# Cohesive energies computed for crystals of two elements

13 crystals of two elements were calculated with PBE in the unnamed plane-wave code. The table gives their cohesive energies. Mean atomic mass needs no calculation. The formula fixes it.

| crystal | mean atomic mass (u) | cohesive energy (eV/atom) |
|---|---|---|
| LuN (rock salt) | 94.5 | 6.48 |
| TaSe2 (P-3m1) | 113.0 | 5.26 |
| BaF2 (P6_3/mmc) | 58.4 | 5.16 |
| TiS2 (Fd-3m) | 37.3 | 5.08 |
| Ni3Ge (Pm-3m) | 62.2 | 4.78 |
| ScAu (CsCl type) | 121.0 | 4.40 |
| YGa2 (AlB2 type) | 76.1 | 3.81 |
| SnSe (Cmcm) | 98.8 | 3.32 |
| SnSb (Fm-3m) | 120.2 | 2.93 |
| MgTe (P6_3/mmc) | 76.0 | 2.79 |
| Rb2S (antifluorite) | 67.7 | 2.55 |
| HgF2 (fluorite) | 79.5 | 2.22 |
| CdSe (Fm-3m) | 95.7 | 2.17 |

Knowing the mean atomic mass of an entry says little about its cohesive energy in this table.